# Defect formation energy, outward shift of the neighbours and maximum shift of a host atom of point defects in crystals that contain mercury

Each of the 11 point defects in crystals that contain mercury in the table was calculated with MACE-MPA-0 in MACE 0.3.16, and the table gives the resulting defect formation energy, outward shift of the neighbours and maximum shift of a host atom.

| crystal | crystal structure | defect | defect formation energy (eV) | mean outward shift of neighbours (Å) | max. shift of a host atom (Å) |
|---|---|---|---|---|---|
| Li3Mg3Hg2 | P-6m2 | Li vacancy, cell of 23 atoms | 0.79 | 0.0 | 0.2 |
| Ba2Ca2Cu3HgO8 | P4/mmm | Ca vacancy, cell of 31 atoms | 7.06 | 0.1 | 0.2 |
| Hg2SeS | P3m1 | Se vacancy, −3% biaxial strain in the (0001) plane, cell of 35 atoms | 0.84 | -0.3 | 0.7 |
| Zn2CdHgS4 | P3m1 | Cd-on-Zn antisite (site 1 of 2), +2.4% biaxial strain in the (0001) plane, cell of 32 atoms | 0.24 | 0.1 | 0.2 |
| Zn4HgTe5 | R3m | Hg-on-Zn antisite (site 1 of 4), cell of 30 atoms | 0.68 | 0.1 | 0.2 |
| Zn2Hg2SeS3 | P3m1 | Zn-on-Hg antisite (next to 1 S and 3 Se), cell of 32 atoms | -1.32 | -0.2 | 0.3 |
| Hg | P6/mmm | Hg vacancy (14-fold site), cell of 26 atoms | 0.06 | 0.0 | 0.2 |
| Zn3Hg2S5 | R3m | S vacancy (site 2 of 5), cell of 29 atoms | 3.67 | -0.2 | 0.7 |
| Zr3Hg | Pm-3n | Zr-on-Hg antisite, cell of 32 atoms | 1.41 | 0.0 | 0.0 |
| Cd2HgSeS2 | P3m1 | Se vacancy, +1.6% biaxial strain in the (0001) plane, cell of 23 atoms | 1.43 | -0.2 | 1.8 |
| MgHgS2 | P3m1 | Hg-on-Mg antisite, cell of 36 atoms | 2.62 | 0.1 | 0.2 |

In defect formation energy, the table spans from the Zn-on-Hg antisite in Zn2Hg2SeS3, at -1.32 eV, up to the Ca vacancy in Ba2Ca2Cu3HgO8, at 7.06 eV. In this table, maximum shift of a host atom and defect formation energy show no clear relation to each other. Only neutral defects are considered, and their energies are defined for exchange of atoms with the pure elements.